We calculated transverse speed of sound, density, Poisson's ratio and longitudinal speed of sound for 11 crystals of space group Amm2 that contain phosphorus. The method was GFN1-xTB. The program was tblite 0.8.0. The results are listed below.

```
crystal     transverse speed of sound (km/s)  density (g/cm³)  Poisson's ratio  longitudinal speed of sound (km/s)
B4AsP3                                 6.109            3.576             0.17                                9.72
Al4AsP3                                3.658            2.669             0.28                                6.63
Al4SbP3                                3.256            3.034             0.30                                6.14
Al2Ga2AsP3                             3.160            3.403             0.26                                5.57
Al8As5P3                               3.108            3.298             0.30                                5.81
Al4As3P                                2.945            3.505             0.31                                5.58
AlGa3SbP3                              2.886            4.008             0.29                                5.28
Ga4SbAsP2                              2.599            4.585             0.29                                4.76
Ga4SbAs2P                              2.434            4.865             0.29                                4.47
In4AsP3                                2.137            4.836             0.34                                4.39
In8As5P3                               1.830            5.239             0.36                                3.94
```

A higher longitudinal speed of sound tends to go with a lower density. B4AsP3 and Al8As5P3 run against this tendency. The longitudinal speed of sound of B4AsP3 is higher, at 9.72 km/s against 5.81 km/s. Yet its density is higher, at 3.576 g/cm³ against 3.298 g/cm³. The density ranges from 2.669 g/cm³ for Al4AsP3 to 5.239 g/cm³ for In8As5P3.